Electron affinity, ionisation energy and minimum direct gap across a set of single layers

For 18 single layers we list here the electron affinity, ionisation energy and minimum direct gap, which were obtained from calculations with LAK, carried out in VASP. It should be said that the structures were not relaxed in these calculations but had been relaxed beforehand with rev-vdW-DF2.

| crystal | electron affinity (eV) | ionisation energy (eV) | minimum direct gap (eV) |
|---|---|---|---|
| BN | 1.0 | 6.05 | 5.5 |
| PbHClO | 2.2 | 6.22 | 4.1 |
| PbC2O4 | 2.6 | 6.14 | 3.5 |
| PbO | 1.8 | 4.72 | 2.9 |
| SiC | 2.3 | 5.15 | 2.9 |
| CdPSe3 | 3.9 | 6.03 | 2.4 |
| Si3H | 3.4 | 4.91 | 2.1 |
| WS2 | 3.8 | 5.92 | 2.1 |
| PdSeO3 | 4.0 | 5.50 | 1.7 |
| ZnPtO2 | 4.7 | 5.86 | 1.7 |
| ZrSnS4 | 6.2 | 7.06 | 1.6 |
| ZrSe2 | 5.1 | 5.96 | 1.6 |
| Sn2SeS | 3.0 | 4.38 | 1.5 |
| Sc2Ge2S5 | 4.8 | 6.19 | 1.4 |
| PtSn3Se8 | 4.8 | 6.14 | 1.4 |
| MoTe2 | 3.6 | 4.85 | 1.3 |
| BP | 4.2 | 5.32 | 1.2 |
| SnSb2Te4 | 4.0 | 4.78 | 0.8 |

The electron affinities range from 1.0 eV for BN up to 6.2 eV for ZrSnS4. The minimum direct gap and the electron affinity tend to run in opposite directions: where the minimum direct gap is larger, the electron affinity is mostly smaller.

A departure from this tendency is seen for ZrSnS4 and SnSb2Te4. Of the two, ZrSnS4 has the larger minimum direct gap, 1.6 eV compared with 0.8 eV, whereas its electron affinity, 6.2 eV, is larger than the 4.0 eV of SnSb2Te4. Averaged over the 3 crystals that contain lead, the electron affinity comes to 2.2 eV, compared with 3.9 eV for the remainder.